Here we turn to 11 crystals of space group P6/mmm. Their bulk modulus and elastic constant C11, as calculated with PBEsol in the unnamed code, are listed in the table that follows.

```
crystal   bulk modulus (GPa)  C11 (GPa)
CaPd5                    138      206.2
MgB2                     152      428.0
MoO3                     171      357.3
WO3                      186      390.1
LuB2                     188      453.1
CdRe3Ge2                 198      364.4
CeYCo6B4                 228      407.6
LaRu3B2                  229      375.8
VB2                      300      712.4
NbB2                     302      617.6
TaB2                     319      624.5
```

Of the crystals in the table, TaB2 has the highest bulk modulus, 319 GPa, and CaPd5 the lowest, 138 GPa. We can see a general tendency here: where the bulk modulus is higher, the elastic constant C11 is mostly higher as well. Looking closely, CdRe3Ge2 and MgB2 do not fit the pattern. The bulk modulus is 198 GPa for CdRe3Ge2 and 152 GPa for MgB2, while the elastic constant C11 is 364.4 GPa for CdRe3Ge2 and 428.0 GPa for MgB2, so the elastic constant C11 of CdRe3Ge2 is lower.